The table below lists the minimum direct gaps of 6 crystals of space group Pm, calculated with AM05 in SIESTA 5.4.2. The crystal structures used here had been relaxed beforehand with PBEsol. Keep in mind that the mean atomic mass is taken from the formula and is not an output of the calculations.

\begin{tabular}{lrr}
\hline
crystal & mean atomic mass (u) & minimum direct gap (eV) \\
\hline
Si5GeN8 & 23.22 & 4.1 \\
Si3Ge5 & 55.93 & 0.4 \\
HfSi2SnO8 & 40.11 & 2.1 \\
Zn3CdSn2O8 & 48.14 & 0.7 \\
ZrHfTi2O8 & 41.12 & 3.4 \\
TiSn2Pb3O9 & 70.06 & 1.8 \\
\hline
\end{tabular}

Sorting the table by mean atomic mass shows the minimum direct gap mostly decreasing as the mean atomic mass increases. The trend has exceptions. ZrHfTi2O8 has a higher mean atomic mass than HfSi2SnO8 (41.12 u against 40.11 u), yet its minimum direct gap, 3.4 eV, is larger than that of HfSi2SnO8, 2.1 eV. At the two ends of the minimum direct gap range stand Si5GeN8, at the top with 4.1 eV, and Si3Ge5, at the bottom with 0.4 eV.